This table covers 7 crystals that contain tellurium. For each crystal it gives density of states near the Fermi level and formation energy, as calculated with PBEsol in VASP 6.6.1.

\begin{tabular}{lrr}
\hline
crystal & DOS within 0.2 eV of the Fermi level (states/eV per atom) & formation energy (eV/atom) \\
\hline
Zn3TeC (P3m1) & 0.19 & 0.46 \\
Na6GeTe (Pmmm) & 0.28 & -0.24 \\
GaAgTeO (R3m) & 0.31 & -0.39 \\
Ga5Te3S2 (I4/mmm) & 0.35 & -0.27 \\
SbTe3H (R-3) & 0.48 & 0.19 \\
LuTe (rock salt) & 0.54 & -1.14 \\
Sr2TiMnTe6 (P-3m1) & 0.59 & -0.78 \\
\hline
\end{tabular}

At 0.46 eV/atom, Zn3TeC has the highest formation energy in the table. At the other end stands LuTe, with -1.14 eV/atom. The density of states near the Fermi level and the formation energy tend to move in opposite directions in this table. The tendency fails for SbTe3H and GaAgTeO. The density of states near the Fermi level is 0.48 states/eV per atom for SbTe3H and 0.31 states/eV per atom for GaAgTeO. The formation energy is 0.19 eV/atom for SbTe3H and -0.39 eV/atom for GaAgTeO, so that of SbTe3H is higher.